# Computed values of density and Poisson's ratio in crystals of space group P-3m1

This table covers 19 crystals of space group P-3m1. For each crystal it gives density and Poisson's ratio. The values come from rigid-ion Morse calculations run in LAMMPS 22 Jul 2025. Not all of these crystals are known to be makeable. Some exist only on paper, and calculations of this kind do not settle the question.

| crystal | density (g/cm³) | Poisson's ratio |
|---|---|---|
| TiSiO4 | 1.9 | 0.351 |
| SnSiO4 | 2.6 | 0.367 |
| Mg3ZnSi2O8 | 3.6 | 0.318 |
| Mg2GeO4 | 3.9 | 0.307 |
| Mg3ZnGe2O8 | 4.3 | 0.348 |
| SrCaO2 | 4.3 | 0.282 |
| Sr2CaO3 | 4.6 | 0.270 |
| Sr3ZrTi2O9 | 5.1 | 0.270 |
| Ba2CaTi3O9 | 5.4 | 0.272 |
| BaSr2O3 | 5.5 | 0.274 |
| BaSr2Zr3O9 | 5.6 | 0.264 |
| MgNi2O3 | 5.6 | 0.250 |
| Ba2SrTi3O9 | 5.7 | 0.270 |
| Mn2NiO3 | 5.8 | 0.254 |
| BaSr2TiSn2O9 | 6.2 | 0.260 |
| Zr2GeO6 | 6.2 | 0.323 |
| Ba3Zr2SnO9 | 6.5 | 0.257 |
| Ba3ZrSn2O9 | 6.9 | 0.254 |
| Ba2SrSn3O9 | 6.9 | 0.252 |

The Poisson's ratio and the density mostly move in opposite directions. Where the Poisson's ratio is higher, the density is usually lower. The tendency does not hold for every pair. For Zr2GeO6, the Poisson's ratio is higher than for Sr2CaO3 (0.323 and 0.270), but the density is higher (6.2 g/cm³ and 4.6 g/cm³). The comparison of BaSr2TiSn2O9 with MgNi2O3 gives another exception. BaSr2TiSn2O9 reaches the higher Poisson's ratio of the two, with 0.260 for BaSr2TiSn2O9 and 0.250 for MgNi2O3. For density, the value of BaSr2TiSn2O9 is higher, with 6.2 g/cm³ for BaSr2TiSn2O9 and 5.6 g/cm³ for MgNi2O3. Of all crystals in the table, SnSiO4 has the highest Poisson's ratio, with 0.367. MgNi2O3 has the lowest, with 0.250. Averaged over the 3 crystals that contain silicon, the Poisson's ratio is 0.345. Averaged over the others, it is 0.275. The Poisson's ratio is almost equal for TiSiO4 (0.351) and Mg3ZnGe2O8 (0.348). The density, however, is 1.9 g/cm³ for the first and 4.3 g/cm³ for the second.